We calculated the distance to the site's neighbours, change in volume per atom and density of states near the Fermi level of 15 point defects in crystals that contain germanium with r2SCAN. The runs were done in the unnamed plane-wave code. The table shows the results.

| crystal | crystal structure | defect | mean distance to neighbours (Å) | change in volume (%) | DOS within 0.4 eV of the Fermi level (states/eV per atom) |
|---|---|---|---|---|---|
| Si6GeC5 | Pmm2 | 4.17% Ga | 1.994 | 0.41 | 0.1 |
| Si8GeC7 | Pm | Ga-doped, cell of 32 atoms | 2.056 | 0.91 | 0.0 |
| Si3GeSn2C4 | P3m1 | N-doped, cell of 40 atoms | 2.125 | 0.22 | 0.1 |
| Sc3GeN2 | P6_3/mmc | C-doped, cell of 36 atoms | 2.259 | 1.05 | 0.2 |
| PdGe | Pnma | 12.5% Si | 2.614 | −1.02 | 0.3 |
| Ge3Sn | R3m | In-doped, cell of 28 atoms | 2.684 | 1.55 | 0.1 |
| SiGe5Sn2 | R3m | 12.5% Bi | 2.725 | 1.42 | 0.1 |
| V3Ge | Pm-3n | Sn-doped, cell of 32 atoms | 2.742 | 1.68 | 1.2 |
| Si2Ge3Sn5 | R3m | In-doped, cell of 30 atoms | 2.747 | −0.42 | 0.1 |
| W4Si5Ge3 | Amm2 | Sn-doped, cell of 24 atoms | 2.750 | 2.06 | 0.2 |
| Ti3VSi2Ge2 | Pmmm | 25% Al, −1.6% biaxial strain in the (001) plane | 2.780 | 0.91 | 0.6 |
| BaMg2Ge2 | I4/mmm | Li-doped, cell of 25 atoms | 2.789 | −0.53 | 0.2 |
| BaMgAgGe2 | I-4m2 | In-doped, cell of 45 atoms | 2.831 | 1.08 | 0.3 |
| Zr5TaGe4 | P4/m | Sb-doped, cell of 30 atoms | 2.868 | 1.42 | 0.6 |
| Mo3Ge | Pm-3n | Nb-doped, cell of 32 atoms | 2.880 | 0.43 | 0.5 |

The distance to the site's neighbours ranges from 1.994 Å for Si6GeC5 with 4.17% Ga to 2.880 Å for Nb-doped Mo3Ge. Crystals with a higher density of states near the Fermi level mostly have a larger distance to the site's neighbours. The tendency does not hold for Sn-doped V3Ge and In-doped BaMgAgGe2. The density of states near the Fermi level of Sn-doped V3Ge is higher (1.2 states/eV per atom, against 0.3 states/eV per atom for In-doped BaMgAgGe2). Its distance to the site's neighbours is smaller (2.742 Å, against 2.831 Å). The 3 crystals that contain carbon have a mean distance to the site's neighbours of 2.058 Å. The others have a mean of 2.722 Å.